Lattice parameter c and Poisson's ratio of crystals of space group P31m that contain tin

Below are lattice parameter c and Poisson's ratio of 7 crystals of space group P31m that contain tin. They come from GFN1-xTB calculations run in tblite.

```
crystal,c (Å),Poisson's ratio
Si5SnC6,5.29,0.2457
Si6Ge5Sn,6.67,0.2969
Si2GeSn,6.76,0.3179
SiGe8Sn3,6.89,0.3268
SiGe6Sn5,6.99,0.3317
Si5Ge4Sn3,6.80,0.3322
Si6GeSn5,6.84,0.3471
```

Si6GeSn5 has the highest Poisson's ratio in the table, at 0.3471. Si5SnC6 has the lowest, at 0.2457. The Poisson's ratio and the lattice parameter c tend to rise together. One exception involves Si5Ge4Sn3 and SiGe8Sn3. Of the two, Si5Ge4Sn3 has the higher Poisson's ratio, 0.3322 to 0.3268. Its lattice parameter c, at 6.80 Å, is smaller than the 6.89 Å of SiGe8Sn3. A further exception is Si6GeSn5 compared with SiGe6Sn5. The Poisson's ratio of Si6GeSn5 is higher: 0.3471 versus 0.3317. Its lattice parameter c is still smaller: 6.84 Å versus 6.99 Å.